Listed in this table are 21 crystals of two elements, together with their entropy at 298 K, elastic constant C12 and elastic constant C11. All values were calculated with r2SCAN using VASP.

\begin{tabular}{lrrr}
\hline
crystal & entropy at 298 K (J/(K·mol of atoms)) & C12 (GPa) & C11 (GPa) \\
\hline
MoC (WC type) & 13.44 & 220.53 & 645 \\
MnSi (CsCl type) & 22.46 & 189.71 & 393 \\
AlN (rock salt) & 9.83 & 179.40 & 477 \\
V2Ga (I4/mmm) & 26.87 & 158.57 & 256 \\
InPd3 (Cu3Au type) & 39.42 & 147.39 & 190 \\
NiSi2 (fluorite) & 20.89 & 141.16 & 206 \\
AlN (wurtzite) & 9.79 & 139.51 & 412 \\
BeO (P4\_2/mnm) & 7.24 & 135.50 & 345 \\
InCu3 (Cu3Au type) & 38.23 & 118.36 & 152 \\
MgO (P4\_2/mnm) & 14.53 & 103.59 & 136 \\
AlB2 (P6/mmm) & 11.73 & 102.73 & 600 \\
Al2Pd (antifluorite) & 28.53 & 99.80 & 165 \\
Al2Cu (I4/mcm) & 27.50 & 85.73 & 189 \\
ZrSe (WC type) & 29.98 & 79.12 & 188 \\
CdF2 (fluorite) & 26.66 & 76.66 & 191 \\
VSe (WC type) & 26.89 & 74.91 & 244 \\
TiSe (WC type) & 26.66 & 69.26 & 194 \\
SrSi2 (P4\_332) & 30.00 & 49.69 & 90 \\
HfS2 (Fd-3m) & 29.64 & 33.41 & 81 \\
HgS (P3\_221) & 43.22 & 7.57 & 29 \\
SiSe2 (I-42d) & 32.06 & -1.21 & 48 \\
\hline
\end{tabular}

At the upper end of the range in entropy at 298 K stands HgS, with 43.22 J/(K·mol of atoms). At the lower end stands BeO, with 7.24 J/(K·mol of atoms). As a rule, the entropy at 298 K and the elastic constant C11 move in opposite directions in this table, although individual crystals may depart from this. The tendency does not hold for VSe and MgO. With an entropy at 298 K of 26.89 J/(K·mol of atoms), VSe lies above MgO at 14.53 J/(K·mol of atoms), yet the elastic constant C11 of VSe is higher, with 244 GPa against 136 GPa. A further exception is found in InPd3 and HfS2: InPd3 has the higher entropy at 298 K (39.42 J/(K·mol of atoms) against 29.64 J/(K·mol of atoms)), yet its elastic constant C11 (190 GPa) is higher than that of HfS2 (81 GPa). Averaged over the 5 crystals that contain aluminium, the entropy at 298 K amounts to 17.48 J/(K·mol of atoms). For the others, the average is 26.76 J/(K·mol of atoms).